# Table: surface energy and density of states near the Fermi level of films with (11-20) faces that contain yttrium

The table below gives the surface energy and density of states near the Fermi level of 8 films with (11-20) faces that contain yttrium, all calculated with r2SCAN in the unnamed plane-wave code.

```
crystal           crystal structure    film  surface energy (J/m²)  DOS within 0.2 eV of the Fermi level (states/eV per atom)
YZrN2(11-20)                   R-3m  13.2 Å                  2.595                                                        0.3
YNbN2(11-20)               P6_3/mmc   6.3 Å                  2.389                                                        0.4
YTaC2(11-20)                   R-3m   6.5 Å                  2.368                                                        0.1
YNbBe2Si2(11-20)              P-3m1   5.6 Å                  1.807                                                        0.5
YGaPt2(11-20)              P6_3/mmc  10.8 Å                  1.416                                                        0.4
Y2Sc2Si3(11-20)               P-6m2  11.8 Å                  1.094                                                        0.6
Y4InAgHg2(11-20)               R-3m  12.9 Å                  0.997                                                        0.8
LaY(11-20)                     P3m1   7.4 Å                  0.934                                                        1.7
```

The table suggests that the surface energy tends to be lower in crystals whose density of states near the Fermi level is higher, at least as a rule. The trend breaks down for YZrN2(11-20) and YTaC2(11-20). Although YZrN2(11-20) has the higher density of states near the Fermi level of the two (0.3 states/eV per atom and 0.1 states/eV per atom), its surface energy is higher than that of YTaC2(11-20) (2.595 J/m² and 2.368 J/m²). Of all the crystals here, YZrN2(11-20) has the highest surface energy (2.595 J/m²) and LaY(11-20) the lowest (0.934 J/m²).